# Ionisation energy, electron affinity and band gap of films with (11-20) faces that contain sulfur, calculated values

Using GPAW with HSE06@PBE, the ionisation energy, electron affinity and band gap were calculated for 15 films with (11-20) faces that contain sulfur, and the results are collected below. The structures used here are those obtained from an earlier relaxation with PBEsol.

```
crystal,crystal structure,film,ionisation energy (eV),electron affinity (eV),band gap (eV)
SnPbSeS(11-20),R3m,6.3 Å,4.469,3.839,0.63
BaPbS2(11-20),R-3m,4.3 Å,4.694,1.470,3.22
Sn2SeS(11-20),R-3m,8.3 Å,4.810,3.600,1.21
NaBiS2(11-20),R-3m,4.0 Å,5.373,2.310,3.06
CaMgS2(11-20),R-3m,3.8 Å,5.739,2.168,3.57
ZnCd2Te2S(11-20),P3m1,6.5 Å,5.877,3.506,2.37
Zn2CdHgS4(11-20),P3m1,9.8 Å,6.456,3.900,2.56
CdHgS2(11-20),P3m1,4.2 Å,6.509,3.727,2.78
ZnCdHgS3(11-20),P3m1,6.0 Å,6.513,3.959,2.55
Zn2SeS(11-20),R3m,5.8 Å,6.540,3.401,3.14
ZnHgS2(11-20),R3m,7.9 Å,6.555,4.176,2.38
LiAlS2(11-20),P3m1,9.4 Å,6.716,3.334,3.38
MgZnCd2S4(11-20),P3m1,8.0 Å,6.854,3.578,3.28
MgZn3S4(11-20),P3m1,9.6 Å,6.958,3.029,3.93
GaInS3(11-20),R3c,9.5 Å,7.144,5.226,1.92
```

The largest electron affinity in the table belongs to GaInS3(11-20) (5.226 eV). The smallest belongs to BaPbS2(11-20) (1.470 eV). As a rule, though not without exception, the crystals with a larger electron affinity show a smaller band gap. ZnCdHgS3(11-20) and Sn2SeS(11-20) run against this tendency. The electron affinity of ZnCdHgS3(11-20) is larger (3.959 eV against 3.600 eV), yet its band gap is larger (2.55 eV against 1.21 eV).